**Crystals that contain molybdenum compared by densities of states near the Fermi level**

For 8 crystals that contain molybdenum, we calculated densities of states near the Fermi level with PBEsol, using VASP. The results are given in the following table. Structural relaxation had been done separately, with PBE, prior to the calculations reported here. The mean atomic mass requires no calculation of the crystal. It is obtained from the formula alone.

| crystal | DOS within 0.2 eV of the Fermi level (states/eV per atom) | mean atomic mass (u) |
|---|---|---|
| TaMoN2 (P-3m1) | 0.40 | 76.2 |
| MoN (P6_3/mmc) | 0.40 | 55.0 |
| Hf2Ti2MoN5 (Imm2) | 0.50 | 61.9 |
| TiNi2MoSi4 (P2/m) | 0.50 | 46.7 |
| LiMoN2 (R3m) | 0.63 | 32.7 |
| HfMoC (P3m1) | 0.68 | 95.5 |
| Ti3MoN2 (Imm2) | 0.70 | 44.6 |
| CoNiMo2 (Pmmm) | 0.84 | 77.4 |

In this table, the mean atomic mass and the density of states near the Fermi level show no clear relation to each other. If the table is split into the 5 crystals that contain nitrogen and the remainder, the mean density of states near the Fermi level is 0.53 states/eV per atom in the first group and 0.67 states/eV per atom in the second.